**Mean nearest-neighbour distance and electron affinity of sheets that contain sulfur**

Each row holds one of 14 sheets that contain sulfur, with its mean nearest-neighbour distance and electron affinity as calculated by rVV10 in the unnamed code.

\begin{tabular}{lrrr}
\hline
crystal & form & mean nearest-neighbour distance (Å) & electron affinity (eV) \\
\hline
GaS & single layer & 2.3730 & 4.3 \\
InS & 3 layers & 2.5673 & 5.3 \\
ZrS3 & 2 layers & 2.3678 & 5.0 \\
As2Te2S & parallel, Te over As & 2.8168 & 4.4 \\
Sn3Se3S & 2 layers & 2.7083 & 4.8 \\
InSbS & single layer & 2.6653 & 3.9 \\
NbSnSeS3 & single layer & 2.5018 & 5.6 \\
GeS & 4 layers & 2.4773 & 3.6 \\
SnS2 & 3 layers & 2.6223 & 5.5 \\
MoS2 & 3 layers & 2.4352 & 4.5 \\
HfTiSe2S2 & 2 layers & 2.5228 & 5.6 \\
SnS & single layer & 2.6170 & 3.2 \\
PdS2 & single layer & 2.2035 & 4.5 \\
ZrSnS4 & 3 layers & 2.5893 & 6.6 \\
\hline
\end{tabular}

The mean nearest-neighbour distance ranges from 2.2035 Å for PdS2 to 2.8168 Å for As2Te2S. In these data, the electron affinity does not follow the mean nearest-neighbour distance in any clear way. Nearly equal mean nearest-neighbour distances (2.6223 Å for SnS2, 2.6170 Å for SnS) go with clearly different electron affinities (5.5 eV and 3.2 eV).